The following table collects the band gap, effective electron mass and lattice parameter c for 7 crystals of space group Cc that contain sulfur. Every entry comes from a calculation with r2SCAN in VASP.

\begin{tabular}{lrrr}
\hline
crystal & band gap (eV) & electron mass (mₑ) & c (Å) \\
\hline
Sb2TeSeS & 1.205 & 0.35 & 7.9673 \\
AgHgSbS3 & 1.400 & 0.78 & 7.9273 \\
AgHgPS3 & 1.409 & 0.54 & 7.8479 \\
AgHgAsS3 & 1.492 & 0.65 & 7.8445 \\
GaInS3 & 1.823 & 0.26 & 7.2674 \\
AlInS3 & 2.199 & 0.33 & 7.2457 \\
Na3BSe2S & 2.631 & 1.42 & 8.6201 \\
\hline
\end{tabular}

Of all the crystals listed, Na3BSe2S has the largest lattice parameter c, 8.6201 Å, while AlInS3 has the smallest, 7.2457 Å. As a rule, lattice parameter c and effective electron mass move together in this table. A larger lattice parameter c tends to come with a larger effective electron mass, though not in every case. An exception appears with Sb2TeSeS and AgHgAsS3. Although Sb2TeSeS has the larger lattice parameter c (7.9673 Å against 7.8445 Å), its effective electron mass of 0.35 mₑ is smaller than the 0.65 mₑ of AgHgAsS3. Going down the group in the series AgHgPS3 7.8479 Å, AgHgAsS3 7.8445 Å, AgHgSbS3 7.9273 Å, the lattice parameter c shows no steady trend.